The following density of states near the Fermi level, distance to the site's neighbours and change in volume per atom of 12 point defects in crystals that contain tungsten were calculated with the unnamed code at the r2SCAN level.

\begin{tabular}{lrrrrr}
\hline
crystal & crystal structure & defect & DOS within 0.4 eV of the Fermi level (states/eV per atom) & mean distance to neighbours (Å) & change in volume (\%) \\
\hline
HfW2 & cubic Laves & Zr-doped, cell of 24 atoms & 0.415 & 3.1866 & 0.216 \\
TaWMo & I4mm & Ti-doped, cell of 27 atoms & 0.437 & 2.9558 & -0.445 \\
WMo2 & C2/m & 25\% Pb & 0.582 & 2.8514 & 6.685 \\
Rh3W & P6\_3/mmc & Ta-doped, cell of 24 atoms & 0.658 & 2.7276 & 0.426 \\
W2B & I4/mcm & Cr-doped, cell of 24 atoms & 0.525 & 2.7191 & -1.342 \\
WMoSi2Ge2 & Cmmm & Al-doped, cell of 36 atoms & 0.165 & 2.6660 & -0.108 \\
Ni4W & I4/m & 16.7\% Mo & 0.976 & 2.5261 & -0.045 \\
HfWGeC & R3m & O-doped, cell of 28 atoms & 0.450 & 2.3739 & 1.311 \\
TaWC & P3m1 & Si-doped, cell of 27 atoms & 0.340 & 2.3498 & 3.123 \\
TaW2Mo2N5 & P-6m2 & 5\% C & 0.464 & 2.1827 & 0.076 \\
TiW2MoO8 & Cm & 6.25\% N & 0.202 & 1.9434 & 2.276 \\
Rh2WO6 & P4\_2/mnm & V-doped, cell of 36 atoms & 0.292 & 1.9036 & -1.382 \\
\hline
\end{tabular}

Sorting by change in volume per atom does not bring the densities of states near the Fermi level into any clear order. Among these crystals, the largest change in volume per atom belongs to WMo2 with 25% Pb and the smallest change in volume per atom to V-doped Rh2WO6.